### Table of formation energy, density and volume per atom for crystals of space group Imm2

Below are 10 crystals of space group Imm2 with their formation energy, density and volume per atom. The values come from calculations with PET-OMat-S+D3(BJ), run in UPET. The mean atomic mass comes from the formula, not from the calculations.

<table>
<tr><th>crystal</th><th>formation energy (eV/atom)</th><th>density (g/cm³)</th><th>volume per atom (Å³)</th><th>mean atomic mass (u)</th></tr>
<tr><td>CsRbIn2BrCl5</td><td>−1.67</td><td>3.5</td><td>33.9</td><td>71</td></tr>
<tr><td>YScGaN3</td><td>−1.31</td><td>5.7</td><td>11.9</td><td>41</td></tr>
<tr><td>ScAlGaN3</td><td>−1.18</td><td>5.2</td><td>9.7</td><td>31</td></tr>
<tr><td>WMo3S8</td><td>−1.00</td><td>5.7</td><td>17.5</td><td>61</td></tr>
<tr><td>MgZn2Se2S</td><td>−0.91</td><td>4.2</td><td>22.5</td><td>58</td></tr>
<tr><td>Al2B3PN4</td><td>−0.89</td><td>3.3</td><td>8.7</td><td>17</td></tr>
<tr><td>Al5P4N</td><td>−0.65</td><td>2.5</td><td>17.8</td><td>27</td></tr>
<tr><td>W2TeSe3</td><td>−0.42</td><td>9.5</td><td>21.3</td><td>122</td></tr>
<tr><td>Al5B2P7</td><td>−0.39</td><td>2.5</td><td>17.4</td><td>27</td></tr>
<tr><td>Al2InSbP2</td><td>−0.28</td><td>4.0</td><td>24.3</td><td>59</td></tr>
</table>

Crystals with a higher density mostly have a higher mean atomic mass. The tendency does not hold for YScGaN3 and CsRbIn2BrCl5. The density of YScGaN3 is higher (5.7 g/cm³, against 3.5 g/cm³ for CsRbIn2BrCl5). Its mean atomic mass is lower (41 u, against 71 u). CsRbIn2BrCl5 is less dense than YScGaN3 because its atoms take up more room. The volumes per atom are 33.9 Å³ and 11.9 Å³. This outweighs the heavier atoms of CsRbIn2BrCl5.